# Calculated band gap and ionisation energy of films that contain tin

This entry covers 10 films that contain tin. Their band gap and ionisation energy were calculated with PBEsol, using GPAW.

```json
[
  {"crystal": "Rb2SnCl6(111)", "crystal structure": "Fm-3m", "film": "17.5 Å", "band gap (eV)": 2.578, "ionisation energy (eV)": 6.88},
  {"crystal": "MgSnN2(11-20)", "crystal structure": "P3m1", "film": "3.4 Å", "band gap (eV)": 1.274, "ionisation energy (eV)": 5.59},
  {"crystal": "SnF2(001)", "crystal structure": "P4_12_12", "film": "10.2 Å", "band gap (eV)": 2.788, "ionisation energy (eV)": 5.45},
  {"crystal": "BaAg2SnSe4(010)", "crystal structure": "I222", "film": "7.4 Å", "band gap (eV)": 1.306, "ionisation energy (eV)": 5.34},
  {"crystal": "BaSnPbO4(001)", "crystal structure": "–", "film": "13 Å, Pb at the surface", "band gap (eV)": 2.324, "ionisation energy (eV)": 5.19},
  {"crystal": "Si2Sn(010)", "crystal structure": "Imm2", "film": "6.1 Å, H-capped", "band gap (eV)": 1.026, "ionisation energy (eV)": 4.79},
  {"crystal": "Ge2Sn(10-11)", "crystal structure": "P-3m1", "film": "6.9 Å, H-capped", "band gap (eV)": 0.328, "ionisation energy (eV)": 4.55},
  {"crystal": "Sn3Se2S(10-10)", "crystal structure": "P-3m1", "film": "14.4 Å", "band gap (eV)": 0.180, "ionisation energy (eV)": 4.47},
  {"crystal": "GeSn(100)", "crystal structure": "Pmma", "film": "8.6 Å, H-capped", "band gap (eV)": 0.617, "ionisation energy (eV)": 4.43},
  {"crystal": "PbSnS2(100)", "crystal structure": "C2/m", "film": "20.6 Å", "band gap (eV)": 0.378, "ionisation energy (eV)": 4.24}
]
```

Of all entries, Rb2SnCl6(111) shows the highest ionisation energy (6.88 eV). The lowest ionisation energy belongs to PbSnS2(100) (4.24 eV). A larger band gap usually goes with a higher ionisation energy here. This is a tendency, not a strict rule. Compare BaSnPbO4(001) with MgSnN2(11-20). The band gap of BaSnPbO4(001) is larger, at 2.324 eV versus 1.274 eV. Its ionisation energy, at 5.19 eV versus 5.59 eV, is lower all the same.